## Density of states near the Fermi level, degree of spin polarisation near the Fermi level and net spin moment per atom of crystals of space group I4/mmm

Here we give the density of states near the Fermi level, degree of spin polarisation near the Fermi level and net spin moment per atom of 14 crystals of space group I4/mmm. The values come from r2SCAN calculations in VASP. Before these calculations, all structures had been relaxed with PBE.

```
crystal   DOS within 0.2 eV of the Fermi level (states/eV per atom)  degree of spin polarisation (%)  net moment per atom (μB)
Ni5Au3                                                          1.3                            75.28                      0.41
Ni3Pd2                                                          1.2                            71.82                      0.58
Ni5Cu3                                                          0.9                            65.64                      0.31
FeCo2                                                           0.7                            63.67                      2.10
Fe4Ni                                                           0.7                            62.58                      2.32
Co2Cu                                                           0.7                            62.52                      1.18
Fe2Ni3                                                          0.6                            57.71                      1.54
Co2Ir                                                           1.0                            46.72                      1.51
Mn2Ni                                                           1.2                            45.60                      2.11
GdCo2Ge2                                                        0.6                            23.13                      1.45
GdV2Ge2                                                         0.4                            21.26                      1.39
MnAu2                                                           0.3                            16.28                      1.40
CaCo2As2                                                        0.5                            12.34                      0.34
Zr2CrN3                                                         0.3                             2.94                      0.49
```

The degree of spin polarisation near the Fermi level and the density of states near the Fermi level tend to rise together. A higher degree of spin polarisation near the Fermi level usually comes with a higher density of states near the Fermi level. Compare FeCo2 and Mn2Ni: degree of spin polarisation near the Fermi level 63.67 % and 45.60 %, density of states near the Fermi level 0.7 states/eV per atom and 1.2 states/eV per atom. Here the crystal with the higher degree of spin polarisation near the Fermi level has the lower density of states near the Fermi level, against the trend. Of the crystals here, 6 contain nickel. For them the mean degree of spin polarisation near the Fermi level is 63.10 %, against 31.11 % for the others.